Table of Young's modulus, lattice parameter a and elastic constant C44 for crystals with the antifluorite structure

For 14 crystals with the antifluorite structure, the table gives the Young's modulus, lattice parameter a and elastic constant C44 calculated with PBE in VASP 6.6.1.

| crystal | Young's modulus (GPa) | a (Å) | C44 (GPa) |
|---|---|---|---|
| Cs2S | 14.7 | 8.23 | 4.0 |
| Cu2Se | 16.7 | 5.84 | 11.4 |
| K2Se | 21.7 | 7.75 | 7.7 |
| Mg2Pb | 48.1 | 6.92 | 21.7 |
| In2Au | 48.1 | 6.69 | 19.1 |
| Ga2Pt | 61.0 | 6.01 | 27.3 |
| Li2Se | 62.8 | 6.00 | 27.5 |
| Mg2Sn | 63.7 | 6.81 | 28.9 |
| Mg2Pt | 68.8 | 6.28 | 23.0 |
| Al2Au | 102.5 | 6.06 | 49.5 |
| Al2Pt | 106.9 | 5.94 | 44.9 |
| Al2Cu | 136.7 | 5.79 | 61.7 |
| Ir2P | 255.0 | 5.59 | 46.7 |
| Be2C | 499.1 | 4.33 | 203.1 |

Crystals with a higher elastic constant C44 mostly have a higher Young's modulus as well. Li2Se and Mg2Pt go against this tendency. The elastic constant C44 of Li2Se is higher (27.5 GPa against 23.0 GPa), but its Young's modulus is lower (62.8 GPa against 68.8 GPa). Of all entries, Be2C has the highest Young's modulus, at 499.1 GPa, and Cs2S the lowest, at 14.7 GPa.